Computed lattice parameter a and minimum optical phonon frequency of crystals of space group P31m

This memo covers 10 crystals of space group P31m. For each one the table gives lattice parameter a and minimum optical phonon frequency, as calculated with PBEsol in VASP.

| crystal | a (Å) | min. optical phonon at Γ (cm⁻¹) |
|---|---|---|
| Rb3As5O9 | 8.339 | -38 |
| Mg3Zn2CdTe6 | 7.726 | 34 |
| Na6S5O | 7.431 | 29 |
| Al2Ga3SbAs3N3 | 5.934 | 23 |
| Al5GaAs2N4 | 5.926 | 120 |
| GaSb5As2N4 | 5.843 | 37 |
| Sc2AlGa3N6 | 5.709 | 155 |
| Si5SnC6 | 5.462 | 186 |
| Al5GaN6 | 5.409 | 202 |
| Si5GeC6 | 5.370 | 219 |

Si5GeC6 comes out on top for minimum optical phonon frequency with 219 cm⁻¹, while Rb3As5O9 sits at the bottom with -38 cm⁻¹. In most cases a larger lattice parameter a goes along with a lower minimum optical phonon frequency. Mg3Zn2CdTe6 and Al2Ga3SbAs3N3 are a case where it does not hold. Mg3Zn2CdTe6 has 7.726 Å for lattice parameter a and Al2Ga3SbAs3N3 has 5.934 Å, yet the minimum optical phonon frequency of Mg3Zn2CdTe6 is higher, at 34 cm⁻¹ against 23 cm⁻¹. The 4 crystals that contain arsenic have a mean minimum optical phonon frequency of 36 cm⁻¹, against 138 cm⁻¹ for the rest. A quick note on the table: negative frequencies stand for imaginary ones. An imaginary frequency means the structure is not stable in this form.